This table holds the band gap, minimum optical phonon frequency, density and mean nearest-neighbour distance of 8 crystals of space group I4/mmm that contain carbon, calculated with PBE in VASP.

```
crystal  band gap (eV)  min. optical phonon at Γ (cm⁻¹)  density (g/cm³)  mean nearest-neighbour distance (Å)
MgC2               1.8                           123.19            2.146                                1.568
Ta2NbC3            0.0                           132.38           12.081                                2.223
Hf2TaC3            0.0                           136.46           13.190                                2.263
HfTa2C3            0.0                           136.63           13.739                                2.242
BaC2               1.6                           148.50            3.794                                1.844
SrC2               1.7                           179.55            3.194                                1.767
CaC2               1.4                           213.72            2.194                                1.697
C                  2.5                           758.75            3.312                                1.524
```

I find no consistent direction in band gap when one element moves down its group: MgC2 1.8 eV, CaC2 1.4 eV, SrC2 1.7 eV, BaC2 1.6 eV. On the whole, the band gap is smaller where the mean nearest-neighbour distance is larger. I note BaC2 against CaC2 as an exception: the mean nearest-neighbour distance is 1.844 Å vs. 1.697 Å, so the mean nearest-neighbour distance of BaC2 is larger, while its band gap, 1.6 eV, is larger than the 1.4 eV I get for CaC2. Mean band gap: 0.0 eV for the 3 crystals that contain tantalum, 1.8 eV for the others.